The band gaps of 8 crystals of space group Cm were calculated with SCAN in VASP and are tabulated below. Structural relaxation preceded the calculations and was done with r2SCAN. The mean atomic mass follows directly from the composition and is not a result of the calculations.

```
crystal       mean atomic mass (u)  band gap (eV)
Hf2SnPb3O9                      83            3.4
Zr2HfTiO8                       45            3.3
Sc3Al3In2N8                     35            2.3
Mg3Zn4Cd2Se9                    71            1.8
Be5HgTe6                        84            1.7
Si5GeSnC3                       37            0.0
TaNb2VC2                        74            0.0
V2W2B3C                         64            0.0
```

The band gap of these crystals shows no clear dependence on their mean atomic mass.